Here we look at 7 single layers that contain selenium. Their minimum direct gap and energy above the bulk, given in the table, come from calculations with PBE+D4 carried out in CP2K.

```
crystal       minimum direct gap (eV)  energy above the bulk (J/m²)
Bi2SbAsTe5Se                      0.8                           0.5
Bi2Sb2Te3Se3                      0.7                           0.4
Bi2TeSe2                          1.3                           0.4
InSbSe3                           1.3                           0.4
Bi4Te2Se3S                        1.1                           0.4
Ga2TeSe                           1.2                           0.4
GaSe                              2.1                           0.3
```

The minimum direct gap and the energy above the bulk tend to move in opposite directions: where the minimum direct gap is larger, the energy above the bulk is usually lower. One exception is Bi2SbAsTe5Se compared with Bi2Sb2Te3Se3. Its minimum direct gap of 0.8 eV exceeds the 0.7 eV of Bi2Sb2Te3Se3, while its energy above the bulk of 0.5 J/m² is higher than the 0.4 J/m² of Bi2Sb2Te3Se3. Of all the crystals in the table, GaSe has the largest minimum direct gap, 2.1 eV, and Bi2Sb2Te3Se3 the smallest, 0.7 eV.